A table of net spin moments per atom for crystals that contain tin

We calculated the net spin moments per atom of 8 crystals that contain tin with PBEsol, using GPAW. The table shows the results. The crystal structures had been relaxed with PBE+D3(BJ) before these calculations. The mean atomic mass in the table is not a calculated result but follows directly from the formula.

| crystal | structure | mean atomic mass (u) | net moment per atom (μB) |
|---|---|---|---|
| ReMo2SnS8 | P-6m2 | 62.8 | 0.03 |
| VSn3S8 | P2/m | 55.3 | 0.06 |
| VSn4SeS9 | P3m1 | 59.6 | 0.07 |
| V2Sn3Se2S8 | P3m1 | 58.2 | 0.14 |
| VSnS4 | P3m1 | 49.6 | 0.17 |
| VSnSe2S2 | P3m1 | 65.3 | 0.17 |
| VSnSeS3 | P3m1 | 57.5 | 0.18 |
| VSnSe4 | P-3m1 | 80.9 | 0.19 |

No clear connection between the net spin moment per atom and the mean atomic mass can be seen in this table.